For 9 crystals of space group Pmm2 that contain zinc, the volume per atom and Fermi velocity were calculated with PBEsol in VASP and are given in the table. Unlike the other columns, the mean atomic mass is not calculated but taken from the formula.

```
crystal  volume per atom (Å³)  mean atomic mass (u)  mean Fermi velocity (×10⁵ m/s)
Ta3Zn                   17.01                152.06                             3.0
ZnHg2Pd                 17.53                143.25                             8.5
ZnPbAsI                 33.34                118.60                             4.0
ZnPbSbP                 27.77                106.33                             4.6
Nb3Zn                   16.82                 86.02                             3.1
ZnNiPd2                 13.27                 84.23                             2.7
ZnSnS2                  20.59                 62.05                             6.9
ZnSiSbP                 22.64                 61.55                             3.2
Ti3Zn                   15.79                 52.25                             1.5
```

Of all entries, ZnPbAsI has the largest volume per atom (33.34 Å³) and ZnNiPd2 the smallest volume per atom (13.27 Å³). A larger volume per atom mostly goes with a higher Fermi velocity in this table. An exception appears when ZnPbAsI is compared with ZnHg2Pd. With a volume per atom of 33.34 Å³ against 17.53 Å³, ZnPbAsI has the larger volume per atom, while its Fermi velocity (4.0 ×10⁵ m/s) is lower than that of ZnHg2Pd (8.5 ×10⁵ m/s).